Computed values for crystals that contain mercury: mean nearest-neighbour distance and density

Calculations with CHGNet 0.3.0 in the chgnet package gave the mean nearest-neighbour distance and density of 8 crystals that contain mercury. The table below shows the results. Unlike the other values, the mean atomic mass follows directly from the formula.

| crystal | structure | mean nearest-neighbour distance (Å) | mean atomic mass (u) | density (g/cm³) |
|---|---|---|---|---|
| HgO | rock salt | 2.47 | 108 | 11.9 |
| AlHgO2 | R-3m | 2.16 | 65 | 9.1 |
| HgZnTe2 | R-3m | 2.93 | 130 | 8.1 |
| Ti3Hg | Pm-3n | 2.69 | 86 | 8.0 |
| CdHgTeSe | R3m | 2.76 | 130 | 6.5 |
| ZnCdHg2Te4 | P-42m | 2.77 | 136 | 6.5 |
| Ba2Ca2Cu3HgO8 | P4/mmm | 2.13 | 55 | 6.0 |
| ZnHgS2 | R3m | 2.42 | 83 | 5.8 |

The mean atomic mass and the mean nearest-neighbour distance tend to rise together. A higher mean atomic mass usually goes with a larger mean nearest-neighbour distance. HgO goes against this tendency when set beside Ti3Hg. Its mean atomic mass is higher (108 u against 86 u). Its mean nearest-neighbour distance is smaller (2.47 Å against 2.69 Å).

Calculations of this kind do not show whether all of these crystals can be made. Some of them exist only on paper.